## A table of densities of states near the Fermi level for crystals of four elements

This table gathers calculated values of densities of states near the Fermi level for 11 crystals of four elements. The calculations used PBEsol and were run in FLEUR. Structural relaxation was done separately, with LDA. Unlike the other columns, the mean atomic mass follows from the composition.

```
crystal      structure  DOS within 0.2 eV of the Fermi level (states/eV per atom)  mean atomic mass (u)
SrCaNb2O6       P4/mmm                                                        0.2                    41
NaSrTa2O6         Cmmm                                                        0.2                    57
SrGaSO2         P4/mmm                                                        0.9                    44
Si2GeSnC2         P3m1                                                        0.1                    45
NiPd2PtSi4          Pm                                                        0.3                    72
Ti2NiPtSi4          Pm                                                        0.3                    58
NiPt2IrSi4          Pm                                                        0.2                    94
TaMoSi3Ge         P4mm                                                        0.2                    72
Mn6ZnCuN2       P4/mmm                                                        1.0                    49
Fe2Ni2Pd3Rh       Pmmm                                                        0.8                    81
ZrNbSiGe          Pmm2                                                        0.5                    71
```

The mean atomic mass does not follow the density of states near the Fermi level in any obvious way here.